## Density, minimum direct gap, formation energy and volume per atom of crystals that contain phosphorus

Each row of the table is one of 8 crystals that contain phosphorus, and the columns give its density, minimum direct gap, formation energy and volume per atom. The numbers were calculated in VASP with rev-vdW-DF2.

| crystal | structure | density (g/cm³) | minimum direct gap (eV) | formation energy (eV/atom) | volume per atom (Å³) |
|---|---|---|---|---|---|
| AlB3P2N2 | Cm | 3.059 | 0.858 | -0.52 | 10.134 |
| B2PN | Pmm2 | 2.222 | 1.552 | -0.28 | 12.442 |
| GaB5P3N3 | P-6m2 | 2.708 | 0.653 | 0.14 | 13.222 |
| P2O3 | Fd-3m | 2.199 | 4.153 | -1.64 | 16.603 |
| Ga2PF | R3m | 4.287 | 0.870 | -1.00 | 18.343 |
| AlGePS | P3m1 | 3.067 | 1.484 | -0.52 | 22.015 |
| Al2In3P5 | I-4m2 | 3.872 | 1.151 | -0.36 | 23.726 |
| SiPbSbP | R3m | 5.025 | 1.092 | 0.13 | 32.054 |

Across the table, a larger volume per atom tends to go with a higher density. Compare P2O3 with AlB3P2N2. Although P2O3 has the larger volume per atom (16.603 Å³, against 10.134 Å³), its density of 2.199 g/cm³ is lower than the 3.059 g/cm³ of AlB3P2N2. The density follows directly from two numbers: the mean atomic mass and the volume per atom. Mass in u over volume in Å³, times 1.6605, gives g/cm³.